The minimum direct gaps given here for 6 crystals that contain zinc come from B3LYP calculations in VASP. Geometries come from a prior relaxation with r2SCAN. The mean atomic mass is taken from the formula, not from any calculation.

```
crystal        structure  minimum direct gap (eV)  mean atomic mass (u)
ZnCdTe2             P3m1                      1.9                   108
Mg2ZnCd2HgTe6         C2                      2.0                   109
ZnCdTe2           Pmc2_1                      2.1                   108
Zn3CdO4            P-4m2                      2.2                    47
Zn3CdSe4           P-4m2                      2.3                    78
Zn3CdS4            P-4m2                      3.2                    55
```

A larger minimum direct gap tends to go with a lower mean atomic mass. Mg2ZnCd2HgTe6 is an exception: its minimum direct gap is larger than that of ZnCdTe2 (P3m1) (2.0 eV against 1.9 eV), yet its mean atomic mass is higher (109 u against 108 u). The minimum direct gap ranges from 1.9 eV for ZnCdTe2 (P3m1) to 3.2 eV for Zn3CdS4.